### Calculated formation energy and band gap of crystals of space group Cm

Here we compare 9 crystals of space group Cm in terms of their formation energy and band gap. The values were computed with PBEsol, using Quantum ESPRESSO. Only the mean atomic mass is not a calculated quantity here. It is determined by the chemical formula. With PBEsol, calculated band gaps tend to be smaller than the measured ones.

```json
[
  {"crystal": "Ge3Sn", "formation energy (eV/atom)": 0.0465, "band gap (eV)": 0.0, "mean atomic mass (u)": 84.1},
  {"crystal": "SiGe3", "formation energy (eV/atom)": 0.0084, "band gap (eV)": 0.4, "mean atomic mass (u)": 61.5},
  {"crystal": "Si13Ge", "formation energy (eV/atom)": 0.0031, "band gap (eV)": 0.5, "mean atomic mass (u)": 31.3},
  {"crystal": "AlIn4Sb3As2", "formation energy (eV/atom)": -0.1300, "band gap (eV)": 0.0, "mean atomic mass (u)": 100.1},
  {"crystal": "BaSrCd4Si4", "formation energy (eV/atom)": -0.2045, "band gap (eV)": 0.0, "mean atomic mass (u)": 78.7},
  {"crystal": "Ga6SbAs2P3", "formation energy (eV/atom)": -0.2910, "band gap (eV)": 0.3, "mean atomic mass (u)": 65.2},
  {"crystal": "HfSi3Ge2N8", "formation energy (eV/atom)": -0.7547, "band gap (eV)": 1.5, "mean atomic mass (u)": 37.1},
  {"crystal": "Zr5HfC3N3", "formation energy (eV/atom)": -1.3364, "band gap (eV)": 0.0, "mean atomic mass (u)": 59.4},
  {"crystal": "Al2Ga2GeO8", "formation energy (eV/atom)": -2.3320, "band gap (eV)": 3.0, "mean atomic mass (u)": 30.3}
]
```

- The mean atomic mass and the band gap broadly run against each other: where the mean atomic mass is higher, the band gap is usually smaller.
- The tendency breaks down for Ga6SbAs2P3 and Zr5HfC3N3: Ga6SbAs2P3 has the higher mean atomic mass of the two (65.2 u against 59.4 u), yet its band gap (0.3 eV) is larger than that of Zr5HfC3N3 (0.0 eV).
- If we separate out the 5 crystals that contain germanium, their mean band gap comes to 1.1 eV, while the rest average 0.1 eV.